Band gap and mean nearest-neighbour distance of crystals that contain silver from calculation

The following table gives the band gap and mean nearest-neighbour distance for 10 crystals that contain silver. These values come from PBE calculations carried out in VASP. The mean atomic mass follows from the formula alone and does not depend on the calculations.

```json
[
  {"crystal": "LiAgBrCl", "structure": "P3m1", "band gap (eV)": 2.101, "mean nearest-neighbour distance (Å)": 2.5311, "mean atomic mass (u)": 57.5},
  {"crystal": "Cs2AgSbCl6", "structure": "Fm-3m", "band gap (eV)": 1.379, "mean nearest-neighbour distance (Å)": 2.9117, "mean atomic mass (u)": 70.8},
  {"crystal": "NaAgCl2", "structure": "P4/mmm", "band gap (eV)": 1.359, "mean nearest-neighbour distance (Å)": 2.8121, "mean atomic mass (u)": 50.4},
  {"crystal": "CuAg2TeS3Br", "structure": "Cm", "band gap (eV)": 0.892, "mean nearest-neighbour distance (Å)": 2.4106, "mean atomic mass (u)": 72.9},
  {"crystal": "Cu3Ag2BrCl4", "structure": "R3m", "band gap (eV)": 0.150, "mean nearest-neighbour distance (Å)": 2.4154, "mean atomic mass (u)": 62.8},
  {"crystal": "Hf2Ag", "structure": "Cmmm", "band gap (eV)": 0.000, "mean nearest-neighbour distance (Å)": 3.0192, "mean atomic mass (u)": 155.0},
  {"crystal": "Al5Cu2Ag2Rh", "structure": "Cm", "band gap (eV)": 0.000, "mean nearest-neighbour distance (Å)": 2.5435, "mean atomic mass (u)": 58.1},
  {"crystal": "Ta2Ag", "structure": "I4/mcm", "band gap (eV)": 0.000, "mean nearest-neighbour distance (Å)": 2.6789, "mean atomic mass (u)": 156.6},
  {"crystal": "TiAg3", "structure": "P4/mmm", "band gap (eV)": 0.000, "mean nearest-neighbour distance (Å)": 2.8773, "mean atomic mass (u)": 92.9},
  {"crystal": "Cu3Ag3Au2Sn4", "structure": "P2/m", "band gap (eV)": 0.000, "mean nearest-neighbour distance (Å)": 2.7145, "mean atomic mass (u)": 115.3}
]
```

For the 4 crystals that contain chlorine, the mean band gap is 1.247 eV. The remaining crystals average 0.149 eV. The mean atomic mass mostly decreases as the band gap increases. Compared with Al5Cu2Ag2Rh, CuAg2TeS3Br has a larger band gap (0.892 eV against 0.000 eV) but a higher mean atomic mass (72.9 u against 58.1 u), contrary to the trend.

Band gaps calculated with PBE are usually smaller than measured ones.